Calculated surface energy and mean nearest-neighbour distance of films with (001) faces

Below, the surface energy and mean nearest-neighbour distance are listed for 7 films with (001) faces. These values were obtained from calculations with MACE-MPA-0 in MACE.

```
crystal         crystal structure    film  surface energy (J/m²)  mean nearest-neighbour distance (Å)
Pt2Ir(001)                   Immm   4.2 Å                    2.0                                2.679
Cu4Pt(001)                   Immm  13.2 Å                    1.6                                2.545
Co2GeSeS2(001)               P2_1  11.1 Å                    0.7                                2.256
SnSO(001)                   P2_13   5.7 Å                    0.3                                2.175
Ta2VC3(001)                  Immm  14.0 Å                    2.7                                2.137
LiScO2(001)              P4_12_12   8.2 Å                    1.2                                1.927
VO2(001)                 P4_2/mnm   7.1 Å                    1.4                                1.859
```

In this table, the mean nearest-neighbour distance does not follow the surface energy in any clear way. Of all crystals listed, Pt2Ir(001) has the largest mean nearest-neighbour distance, at 2.679 Å, and VO2(001) the smallest, at 1.859 Å.